Crystals of three elements: maximum atomic spin moment and Fermi velocity

Table entries give the maximum atomic spin moment and Fermi velocity for 15 crystals of three elements. These values come from PBEsol calculations carried out in VASP.

```
crystal     structure  max. spin moment of an atom (μB)  mean Fermi velocity (×10⁵ m/s)
CoCu2Sn       Heusler                               0.8                           3.882
VAl2Ge         P4/mmm                               1.1                           3.916
PdMoSi   half-Heusler                               1.3                           2.052
Co2AgSn         F-43m                               1.5                           2.146
CoCuPt2          Pmmm                               1.9                           3.401
NbCrN2           R-3m                               2.0                           4.908
KVTe2             R3m                               2.0                           1.199
MnFe2Co          P2/m                               2.2                           2.225
ErCuSn   half-Heusler                               2.6                           0.703
CrFeSb2         P-3m1                               2.6                           3.085
FeNi2Pd           R3m                               2.7                           2.649
FeNiPt2          P2/m                               3.0                           3.438
MgMn2Co         F-43m                               3.3                           1.556
MnCuPt           P3m1                               3.3                           3.828
EuAu2Sn       Heusler                               6.4                           3.144
```

The Fermi velocity ranges from 0.703 ×10⁵ m/s for ErCuSn to 4.908 ×10⁵ m/s for NbCrN2. The maximum atomic spin moment does not follow the Fermi velocity in any evident way. With Fermi velocities of 3.085 ×10⁵ m/s and 3.144 ×10⁵ m/s, CrFeSb2 and EuAu2Sn are close in Fermi velocity. In maximum atomic spin moment they are far apart, at 2.6 μB and 6.4 μB.